The following table holds the bulk modulus and band gap of 13 crystals of two elements. The values come from calculations in the unnamed plane-wave code with LDA. Unlike the other columns, the mean atomic mass comes directly from the formula.

| crystal | structure | bulk modulus (GPa) | band gap (eV) | mean atomic mass (u) |
|---|---|---|---|---|
| HfOs | CsCl type | 253 | 0.00 | 184 |
| TaAs | I4_1md | 198 | 0.00 | 128 |
| Nb2O5 | C2/m | 185 | 2.05 | 38 |
| Zr2Ir | I4/mcm | 148 | 0.00 | 125 |
| ZrSi2 | Cmcm | 138 | 0.00 | 49 |
| GeAs | I4mm | 73 | 0.00 | 74 |
| LaN | P4/nmm | 66 | 1.24 | 76 |
| LiF | P6_3mc | 62 | 7.83 | 13 |
| InSb | Fm-3m | 61 | 0.00 | 118 |
| Ga2Se3 | Imm2 | 38 | 0.49 | 75 |
| Na2Te | antifluorite | 23 | 2.06 | 58 |
| K2Te | antifluorite | 17 | 2.14 | 69 |
| SiSe2 | Ibam | 13 | 1.38 | 62 |

Ordering the crystals by band gap shows that the mean atomic mass is generally lower where the band gap is larger. LaN and ZrSi2 depart from this tendency. The band gap of LaN is larger (1.24 eV against 0.00 eV), but its mean atomic mass is higher (76 u against 49 u).